**Fermi velocity and density of states near the Fermi level of crystals that contain iridium**

The table collects LDA results from GPAW for the Fermi velocity and density of states near the Fermi level of 14 crystals that contain iridium. All crystal structures are relaxed beforehand with PBE. We take the mean atomic mass from the formula, so it does not depend on the calculations.

```
crystal             mean Fermi velocity (×10⁵ m/s)  mean atomic mass (u)  DOS within 0.2 eV of the Fermi level (states/eV per atom)
GaIr2Sb (P-6m2)                               7.21                   144                                                        0.4
Al2CuIr (P4/mmm)                              6.52                    77                                                        0.3
NbIr3 (Cu3Au type)                            5.91                   167                                                        0.4
Al3Ir (C2/m)                                  5.83                    68                                                        0.3
MgIrAs2 (R3m)                                 4.75                    92                                                        0.5
CuAgIrRu (P3m1)                               4.50                   116                                                        0.8
PtIr (C2/m)                                   3.85                   194                                                        1.3
IrMo3 (Pmm2)                                  3.53                   120                                                        1.1
Co3Ir (Cmmm)                                  2.88                    92                                                        1.5
FePt2Ir (Heusler)                             2.88                   160                                                        1.3
CuAgPtIr (P3m1)                               2.86                   140                                                        1.2
Co2NiIr (P3m1)                                2.45                    92                                                        1.4
AlCo2Ir (P4/mmm)                              2.39                    84                                                        1.1
TiAlCoIr (P4mm)                               2.29                    82                                                        0.9
```

Crystals with a higher Fermi velocity tend to have a lower density of states near the Fermi level, although the trend is not strict. Compared with TiAlCoIr, PtIr has a higher Fermi velocity (3.85 ×10⁵ m/s against 2.29 ×10⁵ m/s) but a higher density of states near the Fermi level (1.3 states/eV per atom against 0.9 states/eV per atom), contrary to the trend. GaIr2Sb has the highest Fermi velocity in the table (7.21 ×10⁵ m/s), and TiAlCoIr has the lowest Fermi velocity (2.29 ×10⁵ m/s). The 4 crystals that contain cobalt have a mean Fermi velocity of 2.50 ×10⁵ m/s, and the others one of 4.78 ×10⁵ m/s.